## Lattice parameter b, mean nearest-neighbour distance and formation energy of crystals of space group Cm that contain nitrogen

The table below lists lattice parameter b, mean nearest-neighbour distance and formation energy for 7 crystals of space group Cm that contain nitrogen, calculated with PBE+D4 in CP2K. Mean atomic masses follow from the formulas alone and are not part of the computed results.

```
crystal	mean atomic mass (u)	b (Å)	mean nearest-neighbour distance (Å)	formation energy (eV/atom)
Al3Ga3PN5	33	3.26	1.9430	-0.8378
Al3Ga3AsN5	36	3.26	1.9515	-0.7519
Al3Ga3SbN5	40	3.23	1.9658	-0.5679
Al3Ga4P3N4	36	3.45	2.0168	-0.6319
Al3Ga4As3N4	46	3.51	2.0412	-0.5019
Al3Ga4Sb3N4	56	3.23	2.1002	-0.3330
Ga5In2Sb5N2	87	3.06	2.4322	-0.0173
```

In general, the mean nearest-neighbour distance is larger where the formation energy is higher. Compared with Al3Ga4P3N4, Al3Ga3SbN5 has a higher formation energy, -0.5679 eV/atom against -0.6319 eV/atom. Its mean nearest-neighbour distance, however, is smaller: 1.9658 Å against 2.0168 Å. Along Al3Ga3PN5 1.9430 Å, Al3Ga3AsN5 1.9515 Å, Al3Ga3SbN5 1.9658 Å, where a single element moves down its group, the mean nearest-neighbour distance increases from each member to the next. The largest mean nearest-neighbour distance in the table is that of Ga5In2Sb5N2, at 2.4322 Å, and the smallest is that of Al3Ga3PN5, at 1.9430 Å.